Shear modulus, elastic constant C33 and elastic constant C13 across a set of crystals that contain indium

The table lists shear modulus, elastic constant C33 and elastic constant C13 for 18 crystals that contain indium, all calculated with PET-OMat-S in UPET.

| crystal | shear modulus (GPa) | C33 (GPa) | C13 (GPa) |
|---|---|---|---|
| InB2AsP2 (I-4m2) | 65 | 198 | 69.7 |
| LiInTe2 (I-42d) | 9 | 34 | 19.9 |
| Y3Sc2InN6 (P3m1) | 105 | 325 | 81.2 |
| LaInGe (P-6m2) | 23 | 78 | 37.5 |
| AlInCo6N2 (P4/mmm) | 86 | 338 | 123.1 |
| In5As4P (R3m) | 27 | 99 | 26.3 |
| Al2Ga3In3As8 (P3m1) | 31 | 118 | 27.3 |
| Al4In2As5P (P3m1) | 16 | 112 | 55.9 |
| GaIn3Sb2As2 (R3m) | 22 | 83 | 22.9 |
| AlInB2N4 (P3m1) | 49 | 599 | 97.5 |
| Ga3InSb4 (R3m) | 24 | 84 | 19.6 |
| MnIn2FeO6 (P-6m2) | 62 | 249 | 107.5 |
| Mn6InSn (P-6m2) | 54 | 259 | 63.1 |
| Al2GaIn3N6 (P31m) | 78 | 305 | 79.1 |
| Ga3In4P7 (R3m) | 36 | 134 | 33.3 |
| Sc4Al2InN7 (R3m) | 120 | 420 | 86.4 |
| InCoNi (P6_3/mmc) | 31 | 310 | 46.8 |
| Na6InAuS4 (R-3) | 7 | 55 | 13.6 |

The shear modulus is highest for Sc4Al2InN7 (120 GPa) and lowest for Na6InAuS4 (7 GPa). On the whole, the crystals with a higher elastic constant C33 are also those with a higher shear modulus, with some exceptions. AlInB2N4 runs against this: its elastic constant C33 is higher than that of Al2GaIn3N6 (599 GPa against 305 GPa), yet its shear modulus, 49 GPa, is lower than the 78 GPa of Al2GaIn3N6. In InCoNi versus InB2AsP2 the tendency breaks down too. Although InCoNi has the higher elastic constant C33, at 310 GPa against 198 GPa, the shear modulus of InCoNi (31 GPa) is lower than that of InB2AsP2 (65 GPa). For Al2GaIn3N6 and InCoNi, similar values of elastic constant C33, 305 GPa and 310 GPa, come with distinct values of shear modulus, 78 GPa and 31 GPa. The 5 crystals that contain nitrogen have a mean shear modulus of 88 GPa, the others one of 31 GPa.

Not all of these crystals are known to exist outside calculations. Results of this kind do not show which ones can be made.